Crystals with the fcc structure: volume per atom, phonon-limited resistivity at 300 K and Fermi velocity

For 10 crystals with the fcc structure, the volume per atom, phonon-limited resistivity at 300 K and Fermi velocity were calculated with r2SCAN, using the unnamed plane-wave code. The results are given in the following table.

| crystal | volume per atom (Å³) | resistivity from phonons at 300 K (μΩ cm) | mean Fermi velocity (×10⁵ m/s) |
|---|---|---|---|
| Cu | 11.4 | 1.70 | 11.41 |
| Rh | 13.7 | 4.53 | 6.43 |
| Re | 14.8 | 12.06 | 7.71 |
| Ag | 17.3 | 1.78 | 14.73 |
| Ti | 17.4 | 39.80 | 3.52 |
| Au | 17.5 | 2.89 | 14.21 |
| Li | 21.0 | 8.85 | 8.79 |
| Hf | 22.4 | 30.21 | 4.63 |
| Zr | 23.3 | 34.63 | 4.94 |
| Na | 37.7 | 2.81 | 11.08 |

- Of all entries, Ag has the highest Fermi velocity (14.73 ×10⁵ m/s) and Ti the lowest (3.52 ×10⁵ m/s).
- As a tendency, the crystals whose Fermi velocity is higher show a lower phonon-limited resistivity at 300 K.
- Compared with Rh, Re has a higher Fermi velocity, 7.71 ×10⁵ m/s against 6.43 ×10⁵ m/s. Its phonon-limited resistivity at 300 K, however, is higher: 12.06 μΩ cm against 4.53 μΩ cm.